## Crystals that contain gallium: band gap and effective electron mass

The table below gives the band gap and effective electron mass of 14 crystals that contain gallium, as calculated with SCAN in VASP. These calculations start from structures that had been relaxed with r2SCAN.

| crystal | structure | band gap (eV) | electron mass (mₑ) |
|---|---|---|---|
| Al2GaIn2B3P8 | Pm | 0.7 | 0.5 |
| AlGaInN3 | I4mm | 0.4 | 0.5 |
| Sc4GaN5 | R-3m | 0.7 | 0.3 |
| AlGa2InO6 | Cm | 2.6 | 0.3 |
| AlGa2InO6 | R3 | 3.3 | 0.3 |
| GaSbO4 | C2/m | 2.0 | 0.2 |
| ZnGa2S4 | I-4 | 2.9 | 0.2 |
| AlGa2InP4 | Amm2 | 1.6 | 0.2 |
| GaInO3 | R-3c | 2.1 | 0.2 |
| Zn3GaInO6 | R3m | 0.8 | 0.2 |
| Al2Ga4SbAs3P2 | Cm | 0.7 | 0.1 |
| AlGa2In3P6 | Cm | 1.3 | 0.1 |
| AlGa2Sb2P | P3m1 | 0.4 | 0.1 |
| AlGa2As2P | P3m1 | 1.3 | 0.1 |

The values of the band gap and those of the effective electron mass vary independently of one another, as far as this table shows. The 5 crystals that contain oxygen have a mean band gap of 2.2 eV, while the remaining crystals have a mean of 1.1 eV.